## Calculated gap between filled and empty levels and maximum atomic spin moment of point defects in crystals that contain hafnium

For 10 point defects in crystals that contain hafnium, the table gives the gap between filled and empty levels and maximum atomic spin moment. These are calculated values, obtained with HSE06 in the unnamed code. The crystal structures used here had been relaxed beforehand with PBEsol.

| crystal | crystal structure | defect | gap between filled and empty levels (eV) | max. spin moment of an atom (μB) |
|---|---|---|---|---|
| Y2Hf2O7 | C2/m | Hf vacancy, cell of 32 atoms | 0.428 | 0.800 |
| HfTiCo2Sb2 | R3m | Co-on-Hf antisite, cell of 24 atoms | 0.658 | 2.230 |
| HfTiO4 | P2_1 | 25% Nb | 0.687 | 0.612 |
| ZrHfO4 | P-42_1m | Hf vacancy, cell of 23 atoms | 1.365 | 0.914 |
| Hf2SiGeO8 | I-4m2 | Ta-doped, cell of 48 atoms | 1.368 | 0.251 |
| HfGe2N4 | Cc | C-doped, cell of 28 atoms | 1.460 | 0.401 |
| Ba2ZrHfO6 | P4/mmm | F interstitial, cell of 31 atoms | 1.666 | 0.709 |
| HfSiO4 | I4_1/amd | 25% Re | 2.251 | 1.410 |
| Zr2HfSnS2O6 | Fmm2 | Cu-doped, cell of 24 atoms | 2.604 | 0.700 |
| HfTi3O8 | C222 | V-doped, cell of 36 atoms | 2.765 | 0.787 |

In this table, the maximum atomic spin moment and the gap between filled and empty levels show no clear relation to each other. Take the Hf vacancy in Y2Hf2O7 and V-doped HfTi3O8: their maximum atomic spin moments (0.800 μB and 0.787 μB) are close, while their gaps between filled and empty levels (0.428 eV and 2.765 eV) are clearly apart. Of all the crystals in the table, V-doped HfTi3O8 has the largest gap between filled and empty levels, 2.765 eV, and the Hf vacancy in Y2Hf2O7 the smallest, 0.428 eV.